**The mean nearest-neighbour distance, density and band gap of crystals that contain oxygen**

In this section we turn to 9 crystals that contain oxygen, whose mean nearest-neighbour distance, density and band gap were calculated with PBEsol using Quantum ESPRESSO and are set out in the table below. Unlike the other columns, the mean atomic mass requires no calculation of this kind, since it is fixed by the formula alone.

```
crystal    structure  mean nearest-neighbour distance (Å)  density (g/cm³)  band gap (eV)  mean atomic mass (u)
ZnCr4CuO8      I-4m2                                1.952            5.521            0.0                  33.2
Ba2TaRuO6      Fm-3m                                2.164            8.315            0.0                  65.3
YGa3Cu4O8       C2/m                                1.885            5.905            0.9                  42.5
ZnSnO3           R3c                                2.006            6.828            1.3                  46.4
Li2ZrSeO6         R3                                1.862            4.710            2.2                  28.0
SrMgTi2O6       I4mm                                1.934            4.063            2.5                  30.4
Al2Ge2O7        C2/c                                1.747            4.060            3.5                  28.3
LaHO2         P2_1/m                                1.686            5.446            3.8                  43.0
LiSiNO        Pca2_1                                1.719            2.751            5.4                  16.3
```

The band gap and the mean nearest-neighbour distance tend to run in opposite directions: where the band gap is larger, the mean nearest-neighbour distance is mostly smaller. A departure from this tendency is seen for ZnSnO3 and ZnCr4CuO8. Of the two, ZnSnO3 has the larger band gap, 1.3 eV compared with 0.0 eV, whereas its mean nearest-neighbour distance, 2.006 Å, is larger than the 1.952 Å of ZnCr4CuO8.